This table gathers the lattice parameter a and density of 7 crystals of space group P3m1, all computed at the RPBE+D3 level with VASP.

| crystal | a (Å) | density (g/cm³) |
|---|---|---|
| LaGaTe3 | 4.4592 | 5.43 |
| Ga4SbAs3 | 4.1192 | 5.20 |
| Mg2Hg4Te3Se3 | 4.5056 | 6.36 |
| In4SbAs3 | 4.4307 | 5.40 |
| GaInSb2 | 4.5091 | 5.42 |
| Mg2Zn4Te3Se3 | 4.2410 | 4.74 |
| Al4SbAs3 | 4.1085 | 3.81 |

Read row by row, the table suggests that the lattice parameter a mostly follows the density upward. The tendency does not hold everywhere. For LaGaTe3, the density is 5.43 g/cm³, above the 5.42 g/cm³ of GaInSb2, but the lattice parameter a of LaGaTe3, 4.4592 Å, is smaller than that of GaInSb2, 4.5091 Å.

Replacing one element by its heavier neighbours in the same group raises the lattice parameter a each time: Al4SbAs3 4.1085 Å, Ga4SbAs3 4.1192 Å, In4SbAs3 4.4307 Å. For the 3 members of the table that contain arsenic, the mean lattice parameter a comes to 4.2195 Å. The other crystals reach a mean of 4.4287 Å. The spread in lattice parameter a is bounded by Al4SbAs3, at 4.1085 Å, and GaInSb2, at 4.5091 Å.